For 10 crystals that contain nitrogen, longitudinal speed of sound and birefringence were calculated with LDA using VASP. The results are given below.

```
crystal,structure,longitudinal speed of sound (km/s),"birefringence, extraordinary less ordinary index"
AlGa2N3,P3m1,8.204,-0.0046
BN,wurtzite,16.227,0.0373
GaN,zinc blende,7.488,0.0000
ScAlInN3,P3m1,8.197,-0.0158
AlN,wurtzite,10.655,0.0518
AlN,zinc blende,10.579,0.0000
AgPN2,I-42d,7.142,-0.0683
InB3N4,P-43m,9.657,0.0000
BN,zinc blende,16.201,0.0000
Al5GaN6,P31m,9.845,0.0458
```

AlN (wurtzite) has the highest birefringence, at 0.0518. AgPN2 has the lowest, at -0.0683. Where the longitudinal speed of sound is higher, the birefringence is usually higher too. The tendency does not hold for BN (zinc blende) compared with Al5GaN6. With longitudinal speed of sound values of 16.201 km/s and 9.845 km/s, their birefringences are 0.0000 and 0.0458, so the birefringence of BN (zinc blende) is lower. AlN (wurtzite) and AlN (zinc blende) are nearly matched in longitudinal speed of sound, at 10.655 km/s and 10.579 km/s. Their birefringence values, 0.0518 and 0.0000, are not.